We calculate Young's modulus, bulk modulus and maximum zone-centre phonon frequency without LO shift for 11 crystals of space group C2/m with SevenNet-l3i5, running SevenNet, and list the results below.

| crystal | Young's modulus (GPa) | bulk modulus (GPa) | max. phonon at Γ, no LO shift (cm⁻¹) |
|---|---|---|---|
| YScN2 | 285.50 | 174 | 592 |
| Sr4NbSbO8 | 103.80 | 81 | 605 |
| Ba4NbSbS8 | 46.06 | 41 | 334 |
| Sr4NbBiO8 | 104.81 | 86 | 661 |
| Sr4NbAsO8 | 123.85 | 94 | 639 |
| Mg2Cu3O5 | 165.93 | 129 | 551 |
| Sc5In2N7 | 275.59 | 187 | 619 |
| Ba4Co2P3Cl3 | 36.17 | 32 | 637 |
| TlBiSeS | 41.91 | 36 | 203 |
| Nb2As3 | 106.52 | 93 | 298 |
| TaAsO | 54.90 | 81 | 625 |

For the Young's modulus, YScN2 leads the table with 285.50 GPa, and Ba4Co2P3Cl3 comes last with 36.17 GPa. The bulk modulus and the Young's modulus tend to rise together here: a higher bulk modulus usually comes with a higher Young's modulus. Compare Sc5In2N7 with YScN2: the bulk modulus of Sc5In2N7 is higher (187 GPa against 174 GPa), and still its Young's modulus is lower, at 275.59 GPa against 285.50 GPa.